Crystals of three elements and their volume per atom and maximum zone-centre phonon frequency without LO shift

This covers 17 crystals of three elements. For each one the table gives volume per atom and maximum zone-centre phonon frequency without LO shift, calculated with PET-MAD-S 1.6 in UPET.

| crystal | structure | volume per atom (Å³) | max. phonon at Γ, no LO shift (cm⁻¹) |
|---|---|---|---|
| In2BrF | P4/mmm | 29.86 | 98.76 |
| InAuSn3 | Cc | 25.19 | 135.99 |
| In2Ag9Au | Cmmm | 18.07 | 149.31 |
| CaSbI | Fmmm | 33.03 | 202.87 |
| BaLu2Ti | P-6m2 | 28.99 | 215.45 |
| LiAg3Br4 | C2/m | 23.42 | 223.13 |
| Cd2PI | R3m | 31.75 | 306.74 |
| Nb2AlCu | Pmmm | 15.59 | 345.79 |
| TiMoSi2 | Pmmm | 14.19 | 417.91 |
| Mo2SiP | P-6m2 | 14.58 | 455.74 |
| Hf3TaC4 | Pm-3m | 12.07 | 576.67 |
| ZrNbC | R3m | 15.68 | 579.55 |
| ZrHfN2 | P6_3/mmc | 11.93 | 602.37 |
| AlIn4N5 | R3m | 14.52 | 759.59 |
| Mg4V2O9 | P-3c1 | 9.93 | 822.74 |
| CaBe2N2 | P-3m1 | 9.12 | 847.68 |
| ScTiH4 | R-3m | 8.04 | 1367.02 |

- ScTiH4 has the smallest volume per atom here, 8.04 Å³. At the other end is CaSbI, with 33.03 Å³.
- Crystals with a larger volume per atom mostly have a lower maximum zone-centre phonon frequency without LO shift. It's a tendency, not a rule.
- The trend breaks for Cd2PI and In2Ag9Au. Their volumes per atom are 31.75 Å³ and 18.07 Å³, their maximum zone-centre phonon frequencies without LO shift 306.74 cm⁻¹ and 149.31 cm⁻¹. So Cd2PI has the larger volume per atom but a higher maximum zone-centre phonon frequency without LO shift.
- Another case is ZrNbC against TiMoSi2. With 15.68 Å³ against 14.19 Å³, ZrNbC has the larger volume per atom. Even so, its maximum zone-centre phonon frequency without LO shift is higher: 579.55 cm⁻¹ for ZrNbC and 417.91 cm⁻¹ for TiMoSi2.